### Table of surface energy and mean nearest-neighbour distance for films with (100) faces

The table below lists surface energy and mean nearest-neighbour distance for 16 films with (100) faces. All values were calculated with SevenNet-0 in SevenNet 0.13.0.

<table>
<tr><th>crystal</th><th>crystal structure</th><th>film</th><th>surface energy (J/m²)</th><th>mean nearest-neighbour distance (Å)</th></tr>
<tr><td>HfTiO4(100)</td><td>Pmn2_1</td><td>5.8 Å</td><td>0.358</td><td>1.8491</td></tr>
<tr><td>CoB(100)</td><td>Pnma</td><td>10.3 Å</td><td>2.483</td><td>1.9509</td></tr>
<tr><td>SnO2(100)</td><td>rutile</td><td>7.2 Å</td><td>1.031</td><td>2.0507</td></tr>
<tr><td>TaNb3N4(100)</td><td>Imm2</td><td>4.4 Å</td><td>1.630</td><td>2.1088</td></tr>
<tr><td>FeS2(100)</td><td>Pnnm</td><td>4.4 Å</td><td>1.726</td><td>2.1486</td></tr>
<tr><td>Ni2SiGe(100)</td><td>Pmn2_1</td><td>5.0 Å</td><td>1.266</td><td>2.2889</td></tr>
<tr><td>Cu3Se2(100)</td><td>P-42_1m</td><td>12.8 Å</td><td>0.778</td><td>2.3964</td></tr>
<tr><td>FeCo(100)</td><td>Cmmm</td><td>6.9 Å</td><td>2.637</td><td>2.4550</td></tr>
<tr><td>Al6CuPt2(100)</td><td>I4/mmm</td><td>4.2 Å</td><td>1.144</td><td>2.4827</td></tr>
<tr><td>PdRuGe2(100)</td><td>P2_1</td><td>4.8 Å</td><td>0.735</td><td>2.4969</td></tr>
<tr><td>WGe2(100)</td><td>I4/mmm</td><td>5.0 Å</td><td>1.138</td><td>2.5680</td></tr>
<tr><td>SrPd2As2(100)</td><td>I4/mmm</td><td>4.4 Å</td><td>0.513</td><td>2.5826</td></tr>
<tr><td>NbW2(100)</td><td>Fmmm</td><td>4.8 Å</td><td>3.568</td><td>2.5846</td></tr>
<tr><td>MgPd2Pt5(100)</td><td>I4/mmm</td><td>5.8 Å</td><td>1.730</td><td>2.7313</td></tr>
<tr><td>BaAl4(100)</td><td>I4/mmm</td><td>9.1 Å</td><td>0.568</td><td>2.8553</td></tr>
<tr><td>LaSn2(100)</td><td>Cmmm</td><td>9.1 Å</td><td>0.604</td><td>3.1321</td></tr>
</table>

The highest surface energy belongs to NbW2(100), with 3.568 J/m². The lowest belongs to HfTiO4(100), with 0.358 J/m². I see no clear relation between mean nearest-neighbour distance and surface energy in this table. With 2.5826 Å and 2.5846 Å, SrPd2As2(100) and NbW2(100) are close in mean nearest-neighbour distance. In surface energy they are not, at 0.513 J/m² against 3.568 J/m².